Here are 8 crystals that contain tungsten. We calculated their density, formation energy and mean nearest-neighbour distance with PBE, using VASP 6.6.1. The mean atomic mass is just the formula, worked out. No calculation needed.

\begin{tabular}{lrrrrr}
\hline
crystal & structure & density (g/cm³) & mean atomic mass (u) & formation energy (eV/atom) & mean nearest-neighbour distance (Å) \\
\hline
V2W3N5 & P-6m2 & 12.4 & 72.3 & -0.55 & 2.1391 \\
Nb3W3C2N4 & Cm & 12.0 & 75.9 & -0.54 & 2.1758 \\
VW2MoSi8 & P4/mmm & 7.6 & 61.6 & -0.40 & 2.5793 \\
WMo3N4 & P6\_3mc & 10.8 & 66.0 & -0.38 & 2.1521 \\
TiW3Si8 & Immm & 8.3 & 68.7 & -0.37 & 2.6226 \\
Ta2Al9W & Fmmm & 7.0 & 65.7 & -0.25 & 2.7097 \\
WMoSi2Ge2 & Cm & 9.2 & 80.2 & -0.20 & 2.6332 \\
ZrWTe4 & Pc & 7.7 & 130.9 & -0.15 & 2.7749 \\
\hline
\end{tabular}

For the density, the two ends are V2W3N5 at 12.4 g/cm³ and Ta2Al9W at 7.0 g/cm³. Put the density next to the mean nearest-neighbour distance. Mostly, when one goes up, the other goes down. But look at WMoSi2Ge2 and VW2MoSi8. WMoSi2Ge2 has the higher density, 9.2 g/cm³ against 7.6 g/cm³. Yet its mean nearest-neighbour distance is larger: 2.6332 Å against 2.5793 Å. Now group them. Crystals that contain nitrogen: 3 of them, mean density 11.7 g/cm³. All the others: mean density 8.0 g/cm³. One thing about PBE: it usually gives slightly larger volumes than measured. The densities are slightly low as a result.